### Maximum gap near the Fermi level and distance to the site's neighbours of point defects in crystals that contain chlorine

The 14 point defects in crystals that contain chlorine in the table below were treated with PBE in VASP, and their calculated maximum gap near the Fermi level and distance to the site's neighbours are listed.

```
crystal	crystal structure	defect	max. gap near the Fermi level (eV)	mean distance to neighbours (Å)
CsMgCl3	P6_3/mmc	Rb-doped, cell of 30 atoms	5.075	3.7749
K4I3Cl	Pm-3m	Se-doped, cell of 32 atoms	2.881	3.6638
LuBi2ClO4	P4/mmm	Se-doped, cell of 32 atoms	1.024	3.6170
K5Br2Cl3	C2/m	11.1% S	3.183	3.2841
SrCl2	fluorite	6.25% Se	4.076	3.1227
Ag2BrCl	R-3m	25% Zn, −1.5% biaxial strain in the (0001) plane	0.244	2.8186
CoCl2	I-42d	Bi-doped, cell of 30 atoms	0.740	2.6525
Cu3TeS3Cl	Cm	8.33% Cd, −1.6% biaxial strain in the (10-10) plane	0.393	2.5635
Mg2PCl	R3m	S-doped, +1.2% biaxial strain in the (0001) plane, cell of 28 atoms	0.594	2.5024
Cs2InAgCl6	Fm-3m	Ga-doped, cell of 40 atoms	0.939	2.4298
Sr2NCl	R-3m	Cu-doped, cell of 28 atoms	1.508	2.1096
Li6ClF5	P2/m	O-doped, cell of 24 atoms	5.247	1.9799
HfNCl	–	V-doped, sheet, cell of 24 atoms	1.563	1.9630
NaLiCl2O8	Amm2	Se-doped, cell of 24 atoms	4.277	1.6687
```

For the crystals in the table, the maximum gap near the Fermi level and the distance to the site's neighbours appear to be unrelated. At 5.247 eV, the maximum gap near the Fermi level of O-doped Li6ClF5 is the largest in the set. The smallest value, 0.244 eV, belongs to Ag2BrCl with 25% Zn.